Computed density and mean nearest-neighbour distance of selected crystals that contain germanium

Calculations with MACE-MPA-0 in MACE 0.3.16 provide the density and mean nearest-neighbour distance of the 10 crystals that contain germanium compiled below. The mean atomic mass is not a result of the calculations but follows directly from the chemical formula.

```
crystal             density (g/cm³)  mean nearest-neighbour distance (Å)  mean atomic mass (u)
Si3GeO8 (P321)                  2.4                               1.6330                    24
HfTiGe2O8 (I-42m)               6.5                               1.8710                    42
Y2MgGeO6 (P4/mmm)               5.5                               2.0113                    37
TlGe2AsN4 (I-4)                 7.0                               2.0147                    60
CuGeO2 (P4/nmm)                 4.7                               2.0358                    42
Si2GeSn (Pmm2)                  4.2                               2.4350                    62
Ge2SnPb5C4 (P3m1)               8.5                               2.4350                   112
Cu12SiGeSn2 (Fmm2)              8.5                               2.5748                    69
Ti2W2SiGe (P4mm)                9.9                               2.5838                    94
Rb8GeSnS8 (F-43m)               3.1                               2.7809                    63
```

The smallest mean nearest-neighbour distance in the table is that of Si3GeO8 (1.6330 Å), and the largest mean nearest-neighbour distance is that of Rb8GeSnS8 (2.7809 Å). Across the table, mean nearest-neighbour distance and mean atomic mass tend to increase together: crystals with a larger mean nearest-neighbour distance mostly have a higher mean atomic mass. Rb8GeSnS8 and Ge2SnPb5C4 depart from this tendency. Rb8GeSnS8 has the larger mean nearest-neighbour distance (2.7809 Å against 2.4350 Å), yet its mean atomic mass (63 u) is lower than that of Ge2SnPb5C4 (112 u).